Below are 13 crystals that contain niobium. Their maximum zone-centre phonon frequency without LO shift, Debye temperature and Fermi velocity come from PBEsol calculations carried out in VASP 6.6.1.

<table>
<tr><th>crystal</th><th>structure</th><th>max. phonon at Γ, no LO shift (cm⁻¹)</th><th>elastic Debye temperature (K)</th><th>mean Fermi velocity (×10⁵ m/s)</th></tr>
<tr><td>YNb</td><td>WC type</td><td>151.95</td><td>212.37</td><td>2.9</td></tr>
<tr><td>NbAlCu2</td><td>Heusler</td><td>271.06</td><td>334.50</td><td>3.0</td></tr>
<tr><td>Nb2AsP</td><td>Imm2</td><td>377.68</td><td>497.96</td><td>3.1</td></tr>
<tr><td>NbRuSi</td><td>half-Heusler</td><td>268.37</td><td>359.77</td><td>3.2</td></tr>
<tr><td>NbAlNiRu</td><td>P4mm</td><td>330.13</td><td>391.34</td><td>3.3</td></tr>
<tr><td>Nb2AlCu</td><td>Pmmm</td><td>351.72</td><td>373.09</td><td>3.9</td></tr>
<tr><td>Ta2Nb</td><td>CdI2 type</td><td>171.17</td><td>269.06</td><td>3.9</td></tr>
<tr><td>NbAlC2</td><td>P3m1</td><td>675.57</td><td>546.60</td><td>4.0</td></tr>
<tr><td>NbRh3</td><td>Cu3Au type</td><td>221.37</td><td>512.78</td><td>5.4</td></tr>
<tr><td>TaNb3</td><td>Fm-3m</td><td>211.07</td><td>259.96</td><td>5.4</td></tr>
<tr><td>NbMo</td><td>P2_1/m</td><td>253.29</td><td>387.99</td><td>6.6</td></tr>
<tr><td>NbSi2</td><td>I4/mmm</td><td>331.04</td><td>664.59</td><td>6.8</td></tr>
<tr><td>Nb2WMo</td><td>Cmmm</td><td>244.99</td><td>361.53</td><td>7.0</td></tr>
</table>

Among these crystals, YNb has the lowest maximum zone-centre phonon frequency without LO shift, 151.95 cm⁻¹, while that of NbAlC2 is highest, 675.57 cm⁻¹. Comparing any two crystals, the one with the higher Debye temperature usually has the higher maximum zone-centre phonon frequency without LO shift too. For NbRh3 and NbAlCu2, the Debye temperature is 512.78 K and 334.50 K, and the maximum zone-centre phonon frequency without LO shift is 221.37 cm⁻¹ and 271.06 cm⁻¹. Here the crystal with the higher Debye temperature has the lower maximum zone-centre phonon frequency without LO shift, against the tendency.